For 8 crystals of two elements, the minimum direct gaps were computed with LDA. The program used was GPAW. The table summarises the results. The geometry of each crystal was fixed in advance by a relaxation with HSE06. The mean atomic mass given in the table is not a result of the calculations. It follows directly from the chemical formula.

```
crystal    structure  minimum direct gap (eV)  mean atomic mass (u)
Sn2Te5          C2/m                    0.611                125.06
PbS2           Fd-3m                    0.381                 90.44
TeO2      P2_12_12_1                    3.266                 53.20
SiGe     zinc blende                    1.432                 50.36
SnO2        fluorite                    1.728                 50.24
ZnS      zinc blende                    1.856                 48.72
AlN         wurtzite                    4.257                 20.49
SiO2           I-42d                    6.689                 20.03
```

The table suggests an inverse connection between minimum direct gap and mean atomic mass. Crystals with a larger minimum direct gap usually show a lower mean atomic mass. The tendency does not hold for every pair. Compare TeO2 and SnO2: TeO2 has the larger minimum direct gap (3.266 eV against 1.728 eV), while its mean atomic mass is higher (53.20 u against 50.24 u). Averaged over the 3 crystals that contain oxygen, the minimum direct gap comes to 3.894 eV, compared with 1.707 eV for the others. Among these crystals, the minimum direct gap is largest for SiO2 and smallest for PbS2, with values of 6.689 eV and 0.381 eV respectively.